## Crystals of space group P-3m1 compared by mean nearest-neighbour distance and density

Listed below are 14 crystals of space group P-3m1 together with their mean nearest-neighbour distance and density, as calculated in VASP at the PBE level. Bear in mind that the mean atomic mass is a property of the formula alone and not an output of the calculations. Densities from PBE are usually slightly too low, because the volumes it gives are slightly larger than measured.

| crystal | mean nearest-neighbour distance (Å) | mean atomic mass (u) | density (g/cm³) |
|---|---|---|---|
| Ti2AlGa3O9 | 1.94 | 32 | 4.3 |
| MgAg2SiO4 | 1.97 | 42 | 4.9 |
| YScFe2O6 | 1.99 | 34 | 4.7 |
| CeCuSiH | 2.13 | 58 | 6.4 |
| Zr5NbN6 | 2.28 | 53 | 7.4 |
| Y2AlN3 | 2.30 | 41 | 5.4 |
| Y2GaN3 | 2.33 | 48 | 6.1 |
| Al6Co2RhIr3 | 2.55 | 80 | 10.1 |
| LiIn2Cu3 | 2.55 | 71 | 6.3 |
| Ca9GeSn2O3 | 2.60 | 48 | 3.6 |
| CuAu2Ge3 | 2.62 | 113 | 10.0 |
| Li2CeAs2 | 2.71 | 61 | 4.7 |
| Mg2CdAg3 | 2.86 | 81 | 7.2 |
| Cs3Sb2Cl9 | 2.88 | 69 | 3.2 |

As a general trend, a crystal with a larger mean nearest-neighbour distance tends to have a higher mean atomic mass too. One case running against this is Li2CeAs2, whose mean nearest-neighbour distance (2.71 Å) exceeds that of Al6Co2RhIr3 (2.55 Å) while its mean atomic mass (61 u) is lower than that of Al6Co2RhIr3 (80 u). The mean nearest-neighbour distance ranges from 1.94 Å for Ti2AlGa3O9 up to 2.88 Å for Cs3Sb2Cl9.